## Computed volume per atom and net spin moment per atom for a set of crystals that contain vanadium

In this example, 10 crystals that contain vanadium are compared. Their volume per atom and net spin moment per atom were calculated with PBE, using VASP.

```
crystal	structure	volume per atom (Å³)	net moment per atom (μB)
V3Cd8Pd	P4/mmm	19.5	0.72
V7Co6B2C6	P6/m	9.7	0.23
V2CrSiC	Cmcm	11.5	0.20
Ta3VCu3Pt9	P-6m2	15.3	0.19
Ti2V2Ni4Ge7	I4/mmm	14.0	0.09
V9Ga4Fe3	Pm	12.9	0.00
Hf2V3In4	P6_3/mcm	19.8	0.00
Lu9V10Ge10	Immm	18.3	0.00
V5AlGa3	P6_3/mcm	14.2	0.00
V2OsP2	Pnnm	13.1	0.00
```

A clear link between net spin moment per atom and volume per atom is not apparent in this set of crystals. PBE usually gives volumes slightly larger than measured, and therefore densities that are slightly too low. Calculations of this kind do not show whether all of these crystals can be made. Some of them exist only on paper.